## Crystals of four elements: volume per atom, maximum zone-centre phonon frequency without LO shift and density

I calculated the volume per atom, maximum zone-centre phonon frequency without LO shift and density of 19 crystals of four elements with SevenNet-l3i5+D3(BJ), using SevenNet, and collected the results in the table below.

| crystal | structure | volume per atom (Å³) | max. phonon at Γ, no LO shift (cm⁻¹) | density (g/cm³) |
|---|---|---|---|---|
| Cs2GeI3Cl3 | R3m | 36.430 | 282.1 | 4.181 |
| Cs2ZnCdO3 | Pc | 19.166 | 484.0 | 6.085 |
| TaNbBi2O8 | P2/c | 15.803 | 870.3 | 7.179 |
| SrCaSn2O6 | P4/mmm | 13.422 | 786.7 | 5.705 |
| MgHf2ZnO6 | Pmc2_1 | 11.233 | 749.7 | 8.022 |
| WMoSe2S2 | Pm | 18.276 | 411.4 | 7.599 |
| Hf2SiGeO8 | I-4 | 10.062 | 828.7 | 8.055 |
| Al2SbPO8 | P222 | 14.839 | 1040.5 | 3.121 |
| BaCaSn2O6 | P4/mmm | 13.801 | 776.7 | 6.146 |
| La2In2N3F3 | Pm | 16.077 | 614.7 | 6.264 |
| Sc2TiGeO7 | Cmc2_1 | 10.918 | 873.7 | 4.458 |
| Ba2TaGaO6 | Fm-3m | 13.304 | 758.4 | 7.755 |
| La2ScAlSe6 | P4/mmm | 24.526 | 413.5 | 5.576 |
| SrTi2PbO6 | Amm2 | 12.361 | 771.8 | 6.536 |
| Na2Sr2CS | P-6 | 21.077 | 383.0 | 3.483 |
| ScTaPb2O6 | Amm2 | 13.851 | 727.8 | 8.828 |
| La2ScAlO6 | R-3 | 12.080 | 717.5 | 6.127 |
| La2ScAlS6 | P4/mmm | 21.231 | 517.7 | 4.240 |
| K2Na2GeSe4 | Fddd | 29.962 | 276.5 | 3.157 |

On the whole, a larger volume per atom goes with a lower maximum zone-centre phonon frequency without LO shift in this table. TaNbBi2O8 has a larger volume per atom than La2ScAlO6 (15.803 Å³ against 12.080 Å³), yet its maximum zone-centre phonon frequency without LO shift is higher (870.3 cm⁻¹ against 717.5 cm⁻¹).

Al2SbPO8 and MgHf2ZnO6 also go against the tendency. Al2SbPO8 has the larger volume per atom (14.839 Å³ against 11.233 Å³), yet its maximum zone-centre phonon frequency without LO shift of 1040.5 cm⁻¹ is higher than that of MgHf2ZnO6, which is 749.7 cm⁻¹. The 12 crystals that contain oxygen have a mean maximum zone-centre phonon frequency without LO shift of 782.1 cm⁻¹, the others one of 414.1 cm⁻¹.